Values for density and volume per atom of 12 crystals that contain boron come from PBE calculations run in VASP. Only the mean atomic mass is not a calculated value. It follows from the formula.

```
crystal	mean atomic mass (u)	density (g/cm³)	volume per atom (Å³)
Pt2B2Cl (P4mm)	89	7.20	20.6
Zr2B3 (P-62m)	43	3.70	19.3
Sc3BP2 (P-3m1)	35	3.28	17.5
Al3BP4 (R3)	27	2.74	16.3
Al4B3Sb (P1)	33	3.60	15.1
B3As5 (Pm-3m)	51	5.72	14.8
B3As2 (R-3m)	36	5.24	11.6
B4As3N (I-42m)	35	5.07	11.6
Ti2B3 (Pmm2)	26	4.26	10.0
MgB2 (P6/mmm)	15	2.65	9.6
RuB3 (Cu3Au type)	33	6.83	8.1
NaB12 (Fm-3m)	12	2.43	8.0
```

Pt2B2Cl has the largest volume per atom (20.6 Å³), NaB12 the smallest (8.0 Å³). Crystals with a larger volume per atom mostly have a higher mean atomic mass too. Compare Al3BP4 and B3As2: the volume per atom of Al3BP4 is larger (16.3 Å³ against 11.6 Å³), while its mean atomic mass is lower (27 u against 36 u). Sc3BP2 and B3As5 also break the trend: Sc3BP2 has the larger volume per atom (17.5 Å³ against 14.8 Å³), yet its mean atomic mass is lower (35 u against 51 u).